### Calculated distance to the site's neighbours and change in volume per atom of indium-doped crystals

Each of the 8 indium-doped crystals in the table was calculated with PBE+D3(BJ) in GPAW 26.7.0, and the rows give the resulting distance to the site's neighbours and change in volume per atom.

<table>
<tr><th>crystal</th><th>crystal structure</th><th>defect</th><th>mean distance to neighbours (Å)</th><th>change in volume (%)</th></tr>
<tr><td>MoSnS4</td><td>P-6m2</td><td>In-doped, cell of 24 atoms</td><td>2.5712</td><td>0.001</td></tr>
<tr><td>ZrSnS4</td><td>P3m1</td><td>In-doped, cell of 24 atoms</td><td>2.6107</td><td>-1.075</td></tr>
<tr><td>NbWSe4</td><td>P-6m2</td><td>In-doped, cell of 24 atoms</td><td>2.6984</td><td>3.533</td></tr>
<tr><td>TaWSe2S2</td><td>P-6m2</td><td>In-doped, cell of 24 atoms</td><td>2.5916</td><td>2.285</td></tr>
<tr><td>Zr2Sn2SeS7</td><td>P3m1</td><td>In-doped, cell of 36 atoms</td><td>2.6194</td><td>-0.821</td></tr>
<tr><td>Ga4TeSe2S</td><td>P3m1</td><td>In-doped, cell of 32 atoms</td><td>2.7068</td><td>1.045</td></tr>
<tr><td>WMoSe4</td><td>P-3m1</td><td>In-doped, cell of 36 atoms</td><td>2.7325</td><td>2.057</td></tr>
<tr><td>GaSe</td><td>P-6m2</td><td>In-doped, cell of 32 atoms</td><td>2.6083</td><td>1.104</td></tr>
</table>

Sorting by change in volume per atom does not put the distance to the site's neighbours values into any recognisable order. The distance to the site's neighbours spans from 2.5712 Å for In-doped MoSnS4 to 2.7325 Å for In-doped WMoSe4.